# Calculated change in volume per atom and gap between filled and empty levels of point defects in crystals that contain calcium

This table gathers calculated values of change in volume per atom and gap between filled and empty levels for 8 point defects in crystals that contain calcium. The calculations used r2SCAN and were run in the unnamed code.

```
crystal,crystal structure,defect,change in volume (%),gap between filled and empty levels (eV)
SrCaSb,I4/mmm,"Pb-doped, cell of 30 atoms",0.2,0.00
Ca3As2P,P-62m,"Sc-doped, cell of 36 atoms",-1.6,0.00
CaPdBN,P4/nmm,"Sr-doped, cell of 64 atoms",0.6,0.00
Ca2Sn3O8,C2/m,"Ga-doped, cell of 26 atoms",-1.8,0.00
Ca2AsH,P4/mmm,"Ge-doped, cell of 32 atoms",0.4,0.00
CaSb2O6,P-31m,4.17% N,0.6,2.21
CaSiO3,cubic perovskite,"Se-doped, cell of 40 atoms",6.4,3.15
CaF2,fluorite,6.25% Ba,2.9,7.91
```

The change in volume per atom ranges from −1.8 % for Ga-doped Ca2Sn3O8 to 6.4 % for Se-doped CaSiO3. The change in volume per atom and the gap between filled and empty levels broadly rise together: where the change in volume per atom is larger, the gap between filled and empty levels is mostly larger. Compare Se-doped CaSiO3 and CaF2 with 6.25% Ba: the change in volume per atom is larger for Se-doped CaSiO3 (6.4 % against 2.9 %), while the gap between filled and empty levels of Se-doped CaSiO3 is smaller (3.15 eV against 7.91 eV).